Volume per atom, band gap and lattice parameter c of crystals of space group P2_1/c

This page collects calculated volume per atom, band gap and lattice parameter c for 7 crystals of space group P2_1/c. The calculations used PBE+D3(BJ) in CP2K.

\begin{tabular}{lrrr}
\hline
crystal & volume per atom (Å³) & band gap (eV) & c (Å) \\
\hline
Ca2SiO4 & 13.6 & 4.8 & 9.136 \\
Ca2GeO4 & 14.4 & 3.9 & 9.268 \\
K2Zn2O3 & 15.2 & 1.5 & 6.370 \\
P2S3 & 21.8 & 1.4 & 8.063 \\
P2Se3 & 24.7 & 0.6 & 8.100 \\
P2Te3 & 28.7 & 0.0 & 6.849 \\
AgF2 & 15.3 & 0.0 & 5.899 \\
\hline
\end{tabular}

The volume per atom and the band gap tend to move in opposite directions. The tendency does not hold for P2Se3 compared with AgF2. P2Se3 has the larger volume per atom, 24.7 Å³ against 15.3 Å³. Its band gap of 0.6 eV is still larger than the 0.0 eV of AgF2. The volume per atom increases steadily along P2S3 21.8 Å³, P2Se3 24.7 Å³, P2Te3 28.7 Å³. The volume per atom ranges from 13.6 Å³ for Ca2SiO4 to 28.7 Å³ for P2Te3. Expect PBE+D3(BJ) band gaps to be on the small side. Measured values are usually larger.